Using the unnamed code at the r2SCAN+D4 level, we have calculated the ionisation energy, band gap and electron affinity of 9 films with (11-20) faces. The results are collected in the table below. All structures had been optimised with PBEsol before the present calculations.

```
crystal,crystal structure,film,ionisation energy (eV),band gap (eV),electron affinity (eV)
InF3(11-20),R-3c,8.1 Å,10.037,3.88,6.157
GaIn3N4(11-20),R3m,8.6 Å,5.346,0.69,4.661
Al2GaAs3(11-20),P3m1,10.0 Å,5.470,1.04,4.431
ZnHgSeS(11-20),P3m1,6.1 Å,6.011,1.96,4.053
GaInSb2(11-20),R3m,8.9 Å,4.774,0.88,3.893
In2AsP(11-20),R3m,8.5 Å,5.296,1.42,3.880
Zn2Hg3Te4Se(11-20),R3m,6.6 Å,5.287,1.43,3.860
Al2O3(11-20),R-3,9.6 Å,7.639,4.41,3.231
Na3I2Br(11-20),P-6m2,6.5 Å,6.163,4.23,1.936
```

A larger band gap is, for the most part, accompanied by a higher ionisation energy. Zn2Hg3Te4Se(11-20) and GaIn3N4(11-20) run counter to this tendency. The band gap of Zn2Hg3Te4Se(11-20) (1.43 eV) exceeds that of GaIn3N4(11-20) (0.69 eV), whereas the ionisation energy of Zn2Hg3Te4Se(11-20) (5.287 eV) is lower than that of GaIn3N4(11-20) (5.346 eV).

Al2O3(11-20) shows the largest band gap of the set (4.41 eV). At the other end lies GaIn3N4(11-20), with 0.69 eV. A mean band gap of 0.87 eV is obtained for the 3 crystals that contain gallium, as opposed to 2.89 eV for the rest of the set.